For 7 crystals of space group C2, the band gaps were calculated with PBEsol using Quantum ESPRESSO 7.5. The values are given below. The column with the mean atomic mass is derived from the formula, not from the calculated results.

```
crystal       band gap (eV)  mean atomic mass (u)
Al2Ga2SbAs2P          0.677                  62.0
YSc2Ga3N6             1.367                  39.3
HfTiSi2Ge2            0.000                  71.3
YSc2In3N6             1.616                  50.6
YSc2Al3N6             0.802                  28.7
ZrTi3Si4Ge4           0.000                  53.1
CrCdSi                0.000                  64.2
```

A larger band gap mostly goes together with a lower mean atomic mass in this table. A counterexample is given by YSc2In3N6 and YSc2Al3N6. Although YSc2In3N6 has the larger band gap (1.616 eV against 0.802 eV), a higher mean atomic mass is obtained for it (50.6 u against 28.7 u). The series YSc2Al3N6 0.802 eV, YSc2Ga3N6 1.367 eV, YSc2In3N6 1.616 eV differs only in one element, taken from successive rows of the same group. The band gap rises steadily along it. The 3 crystals that contain silicon have a mean band gap of 0.000 eV. For the remaining crystals it is 1.115 eV. The band gaps given here were calculated with PBEsol, which typically yields values below the measured ones.